Effective electron mass and effective hole mass of sheets that contain antimony

This page collects the calculated effective electron mass and effective hole mass of 6 sheets that contain antimony, obtained with PBE+D3(BJ) in GPAW with local orbitals.

```
crystal	form	electron mass (mₑ)	hole mass (mₑ)
Sb4Te3S3	2 layers	0.13	0.37
Bi4Sb2Te6Se3	single layer	0.11	0.30
BiSbTeSe2	single layer	0.11	0.60
BiSbTe2S	single layer	0.10	0.28
BiSb3Te2Se4	2 layers	0.10	0.27
BiSb3Te4Se2	2 layers	0.09	0.29
```

Sb4Te3S3 has the largest effective electron mass in the table, 0.13 mₑ, and BiSb3Te4Se2 the smallest effective electron mass, 0.09 mₑ. On the whole, the effective electron mass is larger where the effective hole mass is larger. Not all crystals follow this. BiSb3Te4Se2 has a larger effective hole mass than BiSb3Te2Se4 (0.29 mₑ against 0.27 mₑ) but a smaller effective electron mass (0.09 mₑ against 0.10 mₑ).